# Table of Young's modulus and transverse speed of sound for crystals of three elements

With revPBE in SIESTA, we calculate the Young's modulus and transverse speed of sound of 20 crystals of three elements and list them below.

| crystal | Young's modulus (GPa) | transverse speed of sound (km/s) |
|---|---|---|
| ZrTiC2 (P4/mmm) | 394.19 | 5.4 |
| TiTaC2 (P4/mmm) | 516.11 | 4.7 |
| CrWO6 (P4/mmm) | 286.05 | 4.6 |
| TiWC2 (P4/mmm) | 523.52 | 4.6 |
| ReWO6 (P4/mmm) | 320.29 | 4.2 |
| LaScO3 (cubic perovskite) | 229.98 | 4.1 |
| InAlN2 (P-4m2) | 183.97 | 3.7 |
| HfGeO4 (Cmmm) | 259.06 | 3.7 |
| SiPbO3 (cubic perovskite) | 277.45 | 3.6 |
| Al2NiCu (P4/mmm) | 157.87 | 3.3 |
| ScInN2 (P-4m2) | 116.95 | 3.0 |
| ScInO3 (cubic perovskite) | 110.05 | 2.8 |
| TaIrO4 (Cmmm) | 192.47 | 2.6 |
| SnCO4 (I-4) | 50.63 | 2.2 |
| CaPbO2 (Pmma) | 78.90 | 2.1 |
| LiBiO3 (R-3) | 53.85 | 1.8 |
| Pb2SeS (P3m1) | 46.23 | 1.6 |
| K4HgAs2 (R-3m) | 19.79 | 1.6 |
| CaAg2O2 (C2/c) | 32.33 | 1.5 |
| Cu3AgCl4 (P-43m) | 11.55 | 1.0 |

We find the highest transverse speed of sound for ZrTiC2, at 5.4 km/s, and the lowest transverse speed of sound for Cu3AgCl4, at 1.0 km/s. On the whole, the crystals with the higher transverse speed of sound also have the higher Young's modulus. Compare ZrTiC2 and TiWC2. The transverse speed of sound of ZrTiC2 is higher, 5.4 km/s against 4.6 km/s, but its Young's modulus is lower: 394.19 GPa against 523.52 GPa.